**Calculated distance to the site's neighbours, change in volume per atom, density of states near the Fermi level and substitution energy, tin-doped crystals that contain arsenic**

This data set holds 9 tin-doped crystals that contain arsenic with their distance to the site's neighbours, change in volume per atom, density of states near the Fermi level and substitution energy, all calculated with r2SCAN using the unnamed code.

```
crystal    crystal structure                      defect  mean distance to neighbours (Å)  change in volume (%)  DOS within 0.4 eV of the Fermi level (states/eV per atom)  substitution energy (eV)
Th4AsP3                Im-3m  Sn-doped, cell of 32 atoms                             3.18                 1.490                                                       0.68                     2.526
In7Sb2As5               C2/m  Sn-doped, cell of 28 atoms                             3.02                 0.094                                                       0.48                     0.296
BaCu4As2                R-3m  Sn-doped, cell of 28 atoms                             2.65                 2.023                                                       0.27                     0.974
BiAsSe                  Pnma  Sn-doped, cell of 24 atoms                             2.82                 0.535                                                       0.17                     0.442
AlAs               NiAs type  Sn-doped, cell of 36 atoms                             2.74                 1.881                                                       0.15                     1.190
CuAsS                   Pnma  Sn-doped, cell of 48 atoms                             2.59                 0.885                                                       0.15                    −0.091
GaInSbAs                 R3m  Sn-doped, cell of 28 atoms                             2.70                −0.321                                                       0.14                     0.848
Ga2AsN                   R3m  Sn-doped, cell of 28 atoms                             2.56                 6.209                                                       0.13                     0.431
GaInBAs3                P3m1  Sn-doped, cell of 24 atoms                             2.46                 1.001                                                       0.11                     0.192
```

In most pairs of crystals, the one with the higher density of states near the Fermi level also had the larger distance to the site's neighbours. Not every pair followed it. Sn-doped BaCu4As2 had a higher density of states near the Fermi level than Sn-doped AlAs (0.27 states/eV per atom against 0.15 states/eV per atom), but a distance to the site's neighbours of 2.65 Å, which was smaller than the 2.74 Å of Sn-doped AlAs. At the two ends of the range of density of states near the Fermi level stood Sn-doped Th4AsP3 with 0.68 states/eV per atom and Sn-doped GaInBAs3 with 0.11 states/eV per atom. Averaged over the 3 crystals that contain gallium, the density of states near the Fermi level was 0.13 states/eV per atom. For the remaining crystals the mean was 0.32 states/eV per atom. Each defect was neutral, and its energy was referenced to the pure elements with which atoms were exchanged.